### Lattice parameter a and transverse speed of sound across crystals with the Heusler structure

Here we collect 10 crystals with the Heusler structure. For each, the lattice parameter a and transverse speed of sound were calculated with PET-MAD-S 1.6, using UPET.

| crystal | a (Å) | transverse speed of sound (km/s) |
|---|---|---|
| Ca2AuP | 7.12 | 2.32 |
| LiIn2Ru | 6.47 | 2.15 |
| TiNbRu2 | 6.26 | 3.09 |
| NbAlRu2 | 6.16 | 3.52 |
| Al2NiRu | 5.84 | 3.94 |
| PtWGe2 | 6.22 | 2.21 |
| NbAgRu2 | 6.22 | 2.32 |
| AlGaRh2 | 5.97 | 3.06 |
| LiIn2Pt | 6.54 | 1.81 |
| TiTaRu2 | 6.25 | 2.69 |

There is a general tendency for the transverse speed of sound to be lower in crystals whose lattice parameter a is larger. Not every pair follows this. Although TiNbRu2 has a larger lattice parameter a than PtWGe2 (6.26 Å against 6.22 Å), its transverse speed of sound is higher (3.09 km/s against 2.21 km/s). For the transverse speed of sound, the two extremes are Al2NiRu, at 3.94 km/s, and LiIn2Pt, at 1.81 km/s.